I calculated maximum shift of a host atom, density of states near the Fermi level and defect formation energy for 13 point defects in crystals that contain cobalt with PBEsol, using VASP. The results are collected in the table below.

| crystal | crystal structure | defect | max. shift of a host atom (Å) | DOS within 0.4 eV of the Fermi level (states/eV per atom) | defect formation energy (eV) |
|---|---|---|---|---|---|
| TiCo2 | cubic Laves | Ti vacancy, cell of 23 atoms | 0.25 | 1.4 | 2.1 |
| FeCo6Pt | P4/mmm | Co vacancy (next to 8 Co and 4 Pt), cell of 31 atoms | 0.09 | 1.2 | 1.5 |
| MnCoNi6 | P4/mmm | Ni vacancy (next to 4 Co and 8 Ni), cell of 31 atoms | 0.04 | 1.2 | 1.8 |
| Co | fcc | Co vacancy, cell of 26 atoms | 0.01 | 1.1 | 2.0 |
| ZrCo2 | cubic Laves | N interstitial, cell of 25 atoms | 0.47 | 1.1 | −0.3 |
| Co2Pd | Immm | Pd vacancy, cell of 26 atoms | 0.26 | 1.1 | 2.2 |
| V3Co | Pm-3n | Co vacancy, cell of 31 atoms | 0.01 | 1.1 | 3.9 |
| FeCo | P4/mmm | Fe-on-Co antisite, −3.6% biaxial strain in the (001) plane, cell of 32 atoms | 0.01 | 0.8 | 0.0 |
| Al6CoRu3 | P3m1 | Co interstitial, cell of 31 atoms | 0.04 | 0.6 | −1.8 |
| Al2CoRh | P4/mmm | Al-on-Rh antisite, cell of 32 atoms | 0.07 | 0.4 | 2.5 |
| Al5Co2 | P6_3/mmc | Al-on-Co antisite (6-fold site), cell of 28 atoms | 0.12 | 0.3 | 4.6 |
| CoNi3Si8 | Pm-3m | Si vacancy, cell of 23 atoms | 0.08 | 0.3 | 1.7 |
| CoNiSi4 | P4/mmm | Si interstitial, −1% biaxial strain in the (001) plane, cell of 25 atoms | 0.11 | 0.2 | 4.2 |

Comparing the maximum shift of a host atom with the defect formation energy, I find no consistent pattern. Here every defect is neutral, and the energies count atoms as exchanged with the pure elements.